# Computed Poisson's ratio, formation energy, bulk modulus and volume per atom of selected crystals that contain tantalum

This table collects calculated Poisson's ratio, formation energy, bulk modulus and volume per atom for 8 crystals that contain tantalum. The calculations were carried out in the unnamed code with PBE.

```
crystal     structure  Poisson's ratio  formation energy (eV/atom)  bulk modulus (GPa)  volume per atom (Å³)
TaNbN2             Pc             0.20                      −1.105                 325                10.940
TaNb5N6         P-62m             0.22                      −1.137                 317                10.944
TaNbP2             Pc             0.25                      −1.004                 197                15.936
Sr3LiTaO6        R-3c             0.28                      −2.824                  91                14.453
NaTaO3            R-3             0.29                      −2.636                  79                13.341
TaRuN2          P-3m1             0.32                      −0.238                 305                10.424
LuScTaNbO8         P2             0.33                      −3.138                 157                12.334
TaAgO3           Cmcm             0.40                      −1.915                  61                17.791
```

Looking at the bulk modulus, the two ends of the range are TaNbN2 at 325 GPa and TaAgO3 at 61 GPa. There is a general tendency for the volume per atom to be smaller where the bulk modulus is higher. TaNbP2 goes against this. Its bulk modulus is higher than that of NaTaO3 (197 GPa against 79 GPa), yet its volume per atom is larger (15.936 Å³ against 13.341 Å³). For the 3 crystals that contain nitrogen, the average bulk modulus comes to 316 GPa, against 117 GPa for the remaining crystals.